Crystals of space group Pc: band gaps

The table lists the band gaps of 6 crystals of space group Pc, calculated with r2SCAN+rVV10 in VASP 6.6.1. The geometries used here had been relaxed with r2SCAN. The mean atomic mass in the table is taken from the chemical formula, not from the calculations.

| crystal | band gap (eV) | mean atomic mass (u) |
|---|---|---|
| Li2AlGaO4 | 4.83 | 21.8 |
| ZrHfO4 | 4.31 | 55.6 |
| ZrTiO4 | 3.28 | 33.8 |
| MgZn3O4 | 1.79 | 35.6 |
| YTaSiGe | 0.00 | 92.6 |
| Nb2AsP | 0.00 | 72.9 |

In most cases, a higher mean atomic mass goes with a smaller band gap. The tendency does not hold for ZrHfO4 and ZrTiO4. The mean atomic mass of ZrHfO4 is higher, 55.6 u against 33.8 u, but its band gap, 4.31 eV, is larger than that of ZrTiO4, 3.28 eV.